# Calculated Debye temperatures of crystals of space group Pmma

Using MACE 0.3.16 with MACE-MPA-0, Debye temperatures were computed for 17 crystals of space group Pmma, and these values make up the table below. The mean atomic mass is not a calculated result: it follows directly from the formula.

| crystal | elastic Debye temperature (K) | mean atomic mass (u) |
|---|---|---|
| Mn2Fe3Co3 | 439 | 56.78 |
| VCrB4 | 1036 | 24.36 |
| MnFe3 | 465 | 55.62 |
| PdPt3SiGe | 159 | 132.06 |
| AgAu3Sn4 | 133 | 146.70 |
| MgCd | 210 | 68.36 |
| In3Ru2Pb | 238 | 125.63 |
| MgZnSnO4 | 463 | 38.91 |
| AlHgNO | 284 | 64.39 |
| Co3PdSiGe | 400 | 63.99 |
| ZnCdSnO4 | 377 | 51.50 |
| NbMoN2 | 658 | 54.22 |
| ZrAlFe4 | 432 | 56.93 |
| ZrPtGe2 | 278 | 107.89 |
| ZnCdGeO4 | 428 | 44.92 |
| TaVB4 | 836 | 45.86 |
| CoPt | 337 | 127.01 |

If the rows are compared pairwise, the one with the higher mean atomic mass usually has the lower Debye temperature. Against the tendency, MnFe3 combines a higher mean atomic mass than ZnCdGeO4 (55.62 u against 44.92 u) with a Debye temperature that is higher (465 K against 428 K). Another exception appears with Mn2Fe3Co3 and ZnCdSnO4: Mn2Fe3Co3 has the higher mean atomic mass (56.78 u against 51.50 u), yet its Debye temperature is higher than that of ZnCdSnO4 (439 K against 377 K). The Debye temperature ranges from 133 K for AgAu3Sn4 up to 1036 K for VCrB4.